The following 10 crystals of three elements are listed with their volume per atom, elastic constant C33 and elastic constant C13, as calculated with PET-OMAD-S in the program UPET 0.3.1.

\begin{tabular}{lrrr}
\hline
crystal & volume per atom (Å³) & C33 (GPa) & C13 (GPa) \\
\hline
VW2N3 (R32) & 9.552 & 633.54 & 253.86 \\
WMo3N4 (P-6m2) & 9.881 & 678.61 & 230.15 \\
ZrSi5C6 (R3) & 11.191 & 348.01 & 92.33 \\
Co2IrSi3 (P4/mmm) & 11.307 & 255.61 & 228.55 \\
Lu3InN4 (I4/mmm) & 12.713 & 270.97 & 60.79 \\
HfMoN (P3m1) & 13.358 & 397.96 & 157.48 \\
ZrBeSi (P6\_3/mmc) & 14.237 & 251.32 & 60.75 \\
In2BP3 (P3m1) & 20.538 & 187.32 & 50.67 \\
Ga2TeS (R-3m) & 20.960 & 87.44 & 45.11 \\
In3SbAs2 (P3m1) & 30.315 & 87.85 & 28.26 \\
\hline
\end{tabular}

Among these crystals, the elastic constant C33 is highest for WMo3N4 and lowest for Ga2TeS, at 678.61 GPa and 87.44 GPa respectively. Crystals with a higher elastic constant C33 tend to have a higher elastic constant C13 as well. One counterexample is ZrSi5C6, whose elastic constant C33 of 348.01 GPa is higher than that of Co2IrSi3 (255.61 GPa), although its elastic constant C13, 92.33 GPa, is lower than the 228.55 GPa of Co2IrSi3. Grouping the table shows a mean elastic constant C33 of 495.27 GPa among the 4 crystals that contain nitrogen and of 202.93 GPa among the remainder.